# Results for films that contain yttrium: mean nearest-neighbour distance, surface energy and work function

This table collects 12 films that contain yttrium. Their mean nearest-neighbour distance, surface energy and work function were calculated with the unnamed plane-wave code at the r2SCAN level.

```
crystal       crystal structure    film  mean nearest-neighbour distance (Å)  surface energy (J/m²)  work function (eV)
YAl2N3(100)              P2_1/m   5.6 Å                                1.959                   3.13                 2.9
YScPb(100)               I4/mmm   4.5 Å                                3.039                   1.17                 3.4
Y2ZnPt(110)              P4/mmm  10.1 Å                                2.907                   1.15                 3.4
Y2CO(10-10)                R-3m   5.0 Å                                2.230                   2.04                 3.4
Y2Ni2Ge(100)               Immm   8.2 Å                                2.559                   1.42                 3.5
YPtSb(110)         half-Heusler  13.9 Å                                2.783                   1.24                 3.6
YSc2N3(001)                Immm  14.7 Å                                2.205                   3.14                 3.6
Y2AlSi2(100)               Immm   8.2 Å                                2.661                   1.49                 3.6
YPb3(111)            Cu3Au type   8.5 Å                                3.288                   0.40                 3.8
YBi(110)              rock salt  11.0 Å                                3.111                   1.05                 3.9
YNi2B2C(100)             I4/mmm   7.0 Å                                1.825                   2.38                 4.1
YRh2Ge2(100)             I4/mmm   8.2 Å                                2.532                   1.74                 4.2
```

There is a general trend in the table for the surface energy to be lower where the mean nearest-neighbour distance is larger. The trend does not hold for YSc2N3(001) and YNi2B2C(100). YSc2N3(001) has a larger mean nearest-neighbour distance than YNi2B2C(100) (2.205 Å and 1.825 Å). Its surface energy of 3.14 J/m² is still higher than the 2.38 J/m² of YNi2B2C(100). The largest mean nearest-neighbour distance in this set belongs to YPb3(111) (3.288 Å). The smallest belongs to YNi2B2C(100) (1.825 Å). With a mean nearest-neighbour distance of 2.230 Å for Y2CO(10-10) and 2.205 Å for YSc2N3(001), the two are almost equal in mean nearest-neighbour distance. Their surface energy values, 2.04 J/m² and 3.14 J/m², are not.